## Computed minimum direct gap and density for crystals of space group P3m1

Listed below are minimum direct gap and density of 13 crystals of space group P3m1. Every value was calculated with r2SCAN+D3(BJ) using GPAW.

```
crystal      minimum direct gap (eV)  density (g/cm³)
GaBi5Te5Se4                    0.693             7.44
HgCdTe2                        0.324             6.80
Mo2TeSe2S                      0.736             6.77
ZnCdTe2                        1.315             5.80
ScInTe3                        0.817             5.23
MgCd2Se3                       1.562             4.90
ZrHfS4                         1.857             4.84
MgCdTe2                        1.913             4.82
Zn4TeS3                        0.839             4.75
Ga4SeS3                        1.968             4.22
MgCdPI                         0.839             3.98
AlGaBP3                        1.282             3.18
Al2AsP                         2.504             3.09
```

The density is highest for GaBi5Te5Se4 (7.44 g/cm³) and lowest for Al2AsP (3.09 g/cm³). Crystals with a larger minimum direct gap mostly have a lower density, though not without exceptions. Against the trend, the density of ZrHfS4 (4.84 g/cm³) is higher than that of MgCdPI (3.98 g/cm³), even though the minimum direct gap of ZrHfS4 is larger, 1.857 eV against 0.839 eV. MgCdTe2 and AlGaBP3 also go against the tendency. The minimum direct gap of MgCdTe2 is larger, 1.913 eV compared with 1.282 eV, but the density of MgCdTe2 is higher, 4.82 g/cm³ compared with 3.18 g/cm³. On average, the density is 3.42 g/cm³ for the 3 crystals that contain phosphorus and 5.56 g/cm³ for the others.